Substitution energy and density of states near the Fermi level across a set of boron-doped crystals

What follows is a table of 18 boron-doped crystals together with their substitution energy and density of states near the Fermi level. The values are not measured but calculated, using PBEsol as implemented in Quantum ESPRESSO.

| crystal | crystal structure | defect | substitution energy (eV) | DOS within 0.4 eV of the Fermi level (states/eV per atom) |
|---|---|---|---|---|
| Al2Mo3C | P4_132 | B-doped, cell of 24 atoms | −0.10 | 0.631 |
| Zr2HfTiN2 | Amm2 | B-doped, cell of 24 atoms | 2.86 | 0.530 |
| TiN | I4/mmm | B-doped, −1% biaxial strain in the (001) plane, cell of 32 atoms | 2.89 | 0.381 |
| WMo3N4 | P-3m1 | B-doped, cell of 32 atoms | 0.15 | 0.371 |
| Ti4CN3 | R-3m | B-doped, cell of 32 atoms | 1.03 | 0.354 |
| NbMoCN | P3m1 | B-doped, cell of 36 atoms | 0.60 | 0.338 |
| Al2Cu | Immm | B-doped, cell of 27 atoms | 1.26 | 0.319 |
| Ta2C | CdI2 type | B-doped, cell of 27 atoms | 0.72 | 0.309 |
| TiW3C2N2 | P3m1 | B-doped, cell of 32 atoms | −0.28 | 0.295 |
| ZrTiCN | P4mm | B-doped, cell of 32 atoms | 0.79 | 0.245 |
| WMoC2 | Pmm2 | B-doped, cell of 32 atoms | 0.74 | 0.241 |
| Hf4CN3 | R-3m | B-doped, cell of 32 atoms | 2.57 | 0.239 |
| Si2GeC | P-4m2 | B-doped, cell of 32 atoms | −0.83 | 0.214 |
| Zr3TiC4 | Pm-3m | B-doped, cell of 32 atoms | 1.31 | 0.180 |
| CdCO | I2_12_12_1 | B-doped, cell of 24 atoms | −2.35 | 0.173 |
| Ge3Sn | R3m | B-doped, cell of 28 atoms | 0.75 | 0.126 |
| Si3GeC2 | Pmm2 | B-doped, cell of 24 atoms | 0.24 | 0.112 |
| Si4PbC5 | P3m1 | B-doped, cell of 30 atoms | 1.19 | 0.108 |

The highest density of states near the Fermi level in the table belongs to B-doped Al2Mo3C and the lowest to B-doped Si4PbC5, the two values being 0.631 states/eV per atom and 0.108 states/eV per atom. As far as this set of crystals is concerned, the density of states near the Fermi level gives no clear indication of the substitution energy. The 3 crystals that contain silicon have a mean density of states near the Fermi level of 0.145 states/eV per atom, whereas the others average 0.315 states/eV per atom.